### A table of mean nearest-neighbour distance and surface energy for films with (100) faces

The mean nearest-neighbour distance and surface energy in this table came from SevenNet-0 calculations run in SevenNet, one for each of the 12 films with (100) faces.

| crystal | crystal structure | film | mean nearest-neighbour distance (Å) | surface energy (J/m²) |
|---|---|---|---|---|
| Zr3Ti2N5(100) | C2/m | 10.6 Å | 2.1303 | 1.64 |
| ZrCoBC(100) | P4/nmm | 5.0 Å | 1.8292 | 2.37 |
| Sc3CoC4(100) | Immm | 8.5 Å | 1.8429 | 1.76 |
| PtRuRe2Si2(100) | Pmn2_1 | 5.9 Å | 2.4452 | 1.72 |
| NbW(100) | Cmmm | 8.0 Å | 2.7201 | 3.35 |
| MgCuO2(100) | Pmn2_1 | 9.9 Å | 1.9215 | 0.92 |
| ZrAl3(100) | I4/mmm | 8.0 Å | 2.8121 | 1.51 |
| IrO2(100) | rutile | 6.7 Å | 1.9392 | 1.12 |
| Ca4Bi2O(100) | I4/mmm | 9.4 Å | 2.6975 | 0.53 |
| NiSi(100) | Pnma | 13.0 Å | 2.2971 | 1.68 |
| KLaHf2O6(100) | Imm2 | 5.9 Å | 2.0848 | 0.85 |
| FeNi3(100) | I4/mmm | 7.0 Å | 2.4562 | 1.97 |

Put side by side, mean nearest-neighbour distance and surface energy showed no clear relation for these crystals. NbW(100) had a mean nearest-neighbour distance of 2.7201 Å and Ca4Bi2O(100) one of 2.6975 Å, nearly equal, yet the surface energy of NbW(100) was 3.35 J/m² and that of Ca4Bi2O(100) was 0.53 J/m². Looking down the mean nearest-neighbour distance column, ZrAl3(100) came out on top with 2.8121 Å, while ZrCoBC(100) was at the other end with 1.8292 Å.